### Computed density of states near the Fermi level, maximum atomic spin moment and work function for films that contain palladium

The table lists the density of states near the Fermi level, maximum atomic spin moment and work function of 9 films that contain palladium, all calculated with PBEsol in Quantum ESPRESSO.

| crystal | crystal structure | film | DOS within 0.2 eV of the Fermi level (states/eV per atom) | max. spin moment of an atom (μB) | work function (eV) |
|---|---|---|---|---|---|
| CrPdSbP(10-10) | – | 7 Å, P at the surface | 0.585 | 2.5 | 4.924 |
| CrPdSb2(10-10) | P-3m1 | 3.5 Å | 0.658 | 3.5 | 4.825 |
| MnCoNiPd(110) | Pmm2 | 6.4 Å | 0.930 | 3.6 | 4.861 |
| CoPd(11-20) | R-3m | 9.2 Å | 1.267 | 2.1 | 4.534 |
| Co3PdPt2(110) | – | 11 Å, Pd at the surface | 1.291 | 2.1 | 4.866 |
| InNi3Pd(100) | – | 7 Å, In at the surface | 1.391 | 0.6 | 4.473 |
| Ni3AuPd(100) | – | 7 Å, Au at the surface | 1.663 | 0.8 | 5.131 |
| Ni4PdPt(110) | – | 8 Å, Pd at the surface | 1.678 | 0.8 | 5.040 |
| Ni3Pd(110) | Pmmm | 6.2 Å | 1.790 | 0.9 | 5.184 |

As a rule, the crystals with the higher density of states near the Fermi level show the smaller maximum atomic spin moment. Ni3Pd(110) and InNi3Pd(100) run against this trend: Ni3Pd(110) has the higher density of states near the Fermi level (1.790 states/eV per atom against 1.391 states/eV per atom), yet its maximum atomic spin moment is larger, 0.9 μB against 0.6 μB. The density of states near the Fermi level ranges from 0.585 states/eV per atom for CrPdSbP(10-10) to 1.790 states/eV per atom for Ni3Pd(110). Of the crystals in the table, 5 contain nickel. Their mean density of states near the Fermi level is 1.490 states/eV per atom, against 0.950 states/eV per atom for the remainder.